For each of 11 crystals of space group Pmmm, the table gives the formation energy, mean nearest-neighbour distance, maximum atomic spin moment and density of states near the Fermi level as calculated with PBEsol in the unnamed plane-wave code.

```
crystal      formation energy (eV/atom)  mean nearest-neighbour distance (Å)  max. spin moment of an atom (μB)  DOS within 0.2 eV of the Fermi level (states/eV per atom)
Ni3Pd                              0.04                                2.457                              0.74                                                       1.63
ScCrH2                            -0.15                                1.813                              1.71                                                       0.43
FeCo2Pd                            0.07                                2.454                              2.62                                                       0.96
Fe2CoNi4Pd                        -0.04                                2.469                              2.84                                                       0.68
Fe2Ni3Pt3                         -0.16                                2.558                              3.05                                                       0.85
MnFe3Pd2Pt2                       -0.05                                2.609                              3.12                                                       1.13
MnFe2Ni4Pd                        -0.01                                2.472                              3.20                                                       0.89
MnAlNiIr                          -0.42                                2.544                              3.42                                                       0.42
MnAlNiRh                          -0.47                                2.528                              3.50                                                       0.39
MnGaNiRh                          -0.34                                2.543                              3.53                                                       0.41
MnInNiRh                          -0.14                                2.655                              3.75                                                       0.41
```

The values of maximum atomic spin moment span the interval between Ni3Pd, with 0.74 μB, and MnInNiRh, with 3.75 μB. Where the maximum atomic spin moment is larger, the mean nearest-neighbour distance is generally larger too.

MnAlNiRh is an exception: its maximum atomic spin moment is larger than that of Fe2Ni3Pt3 (3.50 μB against 3.05 μB), yet its mean nearest-neighbour distance is smaller (2.528 Å against 2.558 Å). MnGaNiRh and MnFe3Pd2Pt2 likewise break the trend. The maximum atomic spin moment of MnGaNiRh is larger, at 3.53 μB compared with 3.12 μB, whereas its mean nearest-neighbour distance is smaller: 2.543 Å against 2.609 Å for MnFe3Pd2Pt2. In the series MnAlNiRh 3.50 μB, MnGaNiRh 3.53 μB, MnInNiRh 3.75 μB, the maximum atomic spin moment rises at each step down the group.